Computed defect formation energy and outward shift of the neighbours in point defects in crystals that contain magnesium

Here you find 13 point defects in crystals that contain magnesium with their defect formation energy and outward shift of the neighbours, all calculated with SevenNet-l3i5+D3(BJ) using SevenNet.

| crystal | crystal structure | defect | defect formation energy (eV) | mean outward shift of neighbours (Å) |
|---|---|---|---|---|
| MgSn3O4 | Pmm2 | O vacancy (next to 2 Mg and 2 Sn), cell of 31 atoms | 4.294 | 0.00 |
| MgZn6Te2Se5 | R3m | Zn vacancy (site 2 of 6), cell of 41 atoms | 1.349 | -0.33 |
| Mg3HgSe2S2 | Pmm2 | Se-on-Hg antisite, cell of 32 atoms | 1.420 | -0.10 |
| MgSn2Br6 | P-31m | Mg-on-Sn antisite, cell of 27 atoms | -1.896 | -0.25 |
| Mg2ZrO4 | Imma | Zr vacancy, cell of 27 atoms | 15.050 | 0.21 |
| Mg2ZnCdO4 | P4/mmm | O vacancy (next to 4 Mg and 2 Zn), cell of 31 atoms | 5.767 | 0.02 |
| MgCl2 | R-3m | Cl vacancy, cell of 35 atoms | 0.335 | 0.22 |
| MgZnCdO3 | P2_1/m | Zn-on-Mg antisite, cell of 24 atoms | 2.923 | 0.03 |
| Mg3ZnF8 | Immm | F vacancy (site 2 of 3), cell of 35 atoms | 6.238 | -0.16 |
| MgZnO2 | Cmmm | O vacancy (site 1 of 2), cell of 31 atoms | 5.186 | -0.16 |
| MgSn2O3 | P2_1/m | O vacancy (next to 4 Sn), cell of 23 atoms | 3.532 | -0.07 |
| Mg3ZnS3O | Amm2 | Mg-on-Zn antisite, cell of 32 atoms | -1.121 | 0.05 |
| MgZnTe2 | Pmn2_1 | Mg vacancy, cell of 31 atoms | 2.499 | -0.35 |

Defect formation energy does not follow outward shift of the neighbours here in any way I can make out. The outward shift of the neighbours ranges from -0.35 Å for the Mg vacancy in MgZnTe2 up to 0.22 Å for the Cl vacancy in MgCl2. I split the table into the 7 crystals that contain oxygen and the remaining ones. Their mean outward shifts of the neighbours are 0.01 Å and -0.16 Å.